Density of states near the Fermi level and work function in films that contain cobalt

Below are density of states near the Fermi level and work function for 16 films that contain cobalt. The values come from WC calculations run in SIESTA 5.4.2. These calculations used structures already relaxed with PBEsol.

| crystal | crystal structure | film | DOS within 0.2 eV of the Fermi level (states/eV per atom) | work function (eV) |
|---|---|---|---|---|
| CoNiPd2(110) | Pmm2 | 6.4 Å | 1.309 | 5.044 |
| Co2NiSi6(100) | Immm | 7.5 Å | 0.520 | 4.945 |
| CoRh(10-10) | NiAs type | 9.1 Å | 1.355 | 4.790 |
| CoCu(11-20) | WC type | 3.7 Å | 1.067 | 4.447 |
| CoSi2(111) | fluorite | 12.3 Å | 0.514 | 4.982 |
| TaCo3(111) | Cu3Au type | 4.1 Å | 1.846 | 4.591 |
| Fe5Co4Ni(110) | P4/mmm | 4.0 Å | 0.754 | 4.573 |
| CoCuSi2(010) | Pmc2_1 | 5.7 Å | 0.630 | 3.940 |
| CaCoNiAs2(100) | I-4m2 | 4.0 Å | 0.631 | 4.497 |
| VAlCo2(110) | Heusler | 8.0 Å | 0.827 | 4.600 |
| CoNi2Cu(110) | Pmm2 | 6.0 Å | 1.246 | 5.083 |
| CoNiSi4(101) | P4/mmm | 9.2 Å | 0.223 | 5.015 |
| CoAg(11-20) | WC type | 6.7 Å | 1.153 | 4.178 |
| GaCo3(0001) | P6_3/mmc | 8.1 Å | 1.232 | 4.745 |
| CoNi4(001) | C2/m | 15.7 Å | 1.426 | 4.428 |
| CoNi3B2(110) | Fmm2 | 7.2 Å | 0.891 | 4.670 |

5.083 eV for CoNi2Cu(110) is the largest work function listed. The smallest is 3.940 eV, for CoCuSi2(010). Here the work function varies without a clear connection to the density of states near the Fermi level.